**Table of refractive index at 193 nm, formation energy and band gap for crystals of space group I4/mmm**

Below are the refractive index at 193 nm, formation energy and band gap of 14 crystals of space group I4/mmm. They were calculated, not measured. The method was PBEsol, and the program was VASP. The column of mean atomic mass was not calculated. It is derived from each formula.

| crystal | refractive index at 193 nm | formation energy (eV/atom) | band gap (eV) | mean atomic mass (u) |
|---|---|---|---|---|
| PdPb3O4 | 1.44 | -0.82 | 0.00 | 99.00 |
| Ba2PdPbO4 | 1.86 | -1.80 | 0.00 | 81.53 |
| La2CuO4 | 2.34 | -2.68 | 0.00 | 57.91 |
| MgPb2SeS2 | 1.46 | -0.77 | 0.89 | 96.97 |
| MgSn2SeS2 | 1.50 | -0.71 | 0.31 | 67.47 |
| BaTa2Bi2O9 | 1.96 | -2.45 | 2.10 | 75.80 |
| VCu8 | 1.04 | 0.12 | 0.00 | 62.15 |
| Cd3Te2Se | 1.32 | -0.31 | 0.00 | 111.90 |
| Ta2PbBi2O9 | 1.92 | -2.14 | 1.92 | 80.79 |
| MgGe2SeS2 | 1.47 | -0.60 | 0.40 | 52.11 |
| Sn3Te2Se | 1.18 | -0.32 | 0.00 | 115.05 |
| Ba3PdO4 | 1.92 | -2.17 | 2.10 | 72.80 |
| VPt8 | 1.29 | -0.29 | 0.00 | 179.06 |
| CaTa2Bi2O9 | 2.14 | -2.44 | 2.08 | 68.85 |

The formation energy and the refractive index at 193 nm tend to move in opposite directions. This holds for most entries. MgSn2SeS2 and PdPb3O4 go against this tendency. MgSn2SeS2 has the higher formation energy, -0.71 eV/atom against -0.82 eV/atom. Yet its refractive index at 193 nm is higher, 1.50 against 1.44. Split the table into the 7 crystals that contain oxygen and the others. The mean refractive index at 193 nm is 1.94 in the first group. It is 1.32 in the second. The refractive index at 193 nm does not follow one direction in the series MgGe2SeS2 1.47, MgSn2SeS2 1.50, MgPb2SeS2 1.46. Only one element is replaced, each time by the next one down its group.